# Computed density and volume per atom of crystals of two elements

The following table covers 11 crystals of two elements. It shows their calculated density and volume per atom, obtained with LDA in VASP. Keep in mind that the mean atomic mass is fixed by the formula. It is not an outcome of the calculations.

```
crystal            density (g/cm³)  volume per atom (Å³)  mean atomic mass (u)
TaBi (rock salt)             13.94                  23.2                194.96
PdSn (Pnma)                  10.09                  18.5                112.56
SiTe2 (fluorite)              5.99                  26.2                 94.43
Rb3Cd (Fm-3m)                 3.03                  50.5                 92.20
LaSi2 (I4_1/amd)              5.24                  20.6                 65.03
TaF3 (ReO3 type)              6.01                  16.4                 59.49
FeCo (CsCl type)              9.06                  10.5                 57.39
Si3Sn (C2/m)                  3.71                  22.7                 50.74
CuO (P4_2/mmc)                6.40                  10.3                 39.77
K3Na (Fm-3m)                  1.06                  55.0                 35.07
Na3Ga (ReO3 type)             1.28                  45.0                 34.67
```

Most crystals with a higher density have a smaller volume per atom. This is a tendency, not a strict rule. Not every pair fits. Compare TaBi (density 13.94 g/cm³, volume per atom 23.2 Å³) with TaF3 (density 6.01 g/cm³, volume per atom 16.4 Å³). The density is higher for TaBi, and yet the volume per atom is larger. Although TaBi has the larger volume per atom, it is the denser crystal. This follows from the mean atomic mass, which is 194.96 u for TaBi but only 59.49 u for TaF3. Dividing mass by volume, the heavier atoms give TaBi the higher density. The highest density in this set belongs to TaBi, and the lowest density belongs to K3Na. Their values are 13.94 g/cm³ and 1.06 g/cm³.